### Crystals of space group P6_3mc: minimum direct gap and birefringence

Listed below are the minimum direct gap and birefringence of 6 crystals of space group P6_3mc. All values were calculated with PBEsol using Quantum ESPRESSO 7.5.

\begin{tabular}{lrr}
\hline
crystal & minimum direct gap (eV) & birefringence, extraordinary less ordinary index \\
\hline
ZnS & 2.1 & 0.0122 \\
CuCSN & 2.3 & 0.6059 \\
GeC & 3.1 & 0.0412 \\
MgS & 3.3 & 0.0066 \\
TiGeO4 & 4.4 & 0.0031 \\
HfGeO4 & 4.6 & 0.0020 \\
\hline
\end{tabular}

The minimum direct gap mostly decreases as the birefringence increases. This does not hold for CuCSN and ZnS. The birefringence of CuCSN is higher, 0.6059 against 0.0122, while its minimum direct gap is larger, 2.3 eV against 2.1 eV. The minimum direct gap ranges from 2.1 eV for ZnS to 4.6 eV for HfGeO4. The 3 crystals that contain sulfur have a mean minimum direct gap of 2.6 eV, the others one of 4.0 eV.